**Properties of crystals with the half-Heusler structure: elastic constant C44, Poisson's ratio, longitudinal speed of sound and volume per atom**

For 15 crystals with the half-Heusler structure, the elastic constant C44, Poisson's ratio, longitudinal speed of sound and volume per atom were computed with PET-OMAD-S using UPET 0.3.1, and the results are given in the table.

```
crystal,C44 (GPa),Poisson's ratio,longitudinal speed of sound (km/s),volume per atom (Å³)
YZnPb,8.58,0.396,2.953,24.6
LuAuSn,39.93,0.315,3.513,23.6
MgAgSn,23.87,0.361,3.687,22.3
LiTlGe,25.28,0.284,3.132,22.0
MgAuSn,35.89,0.313,3.634,22.0
ZrPdSn,55.90,0.319,4.771,20.9
HfPdSn,58.32,0.330,4.353,20.7
HfIrSb,61.04,0.349,4.221,20.6
InNiSb,21.65,0.356,3.935,19.9
GaInPt,22.30,0.404,3.536,19.6
TiPtSn,62.66,0.330,4.579,19.4
TaRuSb,58.84,0.363,4.797,19.1
TiPdGe,68.48,0.341,5.248,17.0
RuWSi,78.17,0.378,5.418,15.9
VFeSb,27.48,0.374,5.181,15.6
```

There is a general tendency for the longitudinal speed of sound to be lower when the volume per atom is larger. Compared with GaInPt, ZrPdSn has a larger volume per atom (20.9 Å³ versus 19.6 Å³) but a higher longitudinal speed of sound (4.771 km/s versus 3.536 km/s), contrary to the general pattern. HfPdSn likewise departs from the trend. Its volume per atom (20.7 Å³) is larger than that of InNiSb (19.9 Å³), while its longitudinal speed of sound, at 4.353 km/s, is higher than the 3.935 km/s of InNiSb. GaInPt and TiPtSn have nearly the same volume per atom (19.6 Å³ and 19.4 Å³), but their longitudinal speed of sound differs clearly: 3.536 km/s against 4.579 km/s. The largest volume per atom belongs to YZnPb (24.6 Å³), the smallest to VFeSb (15.6 Å³).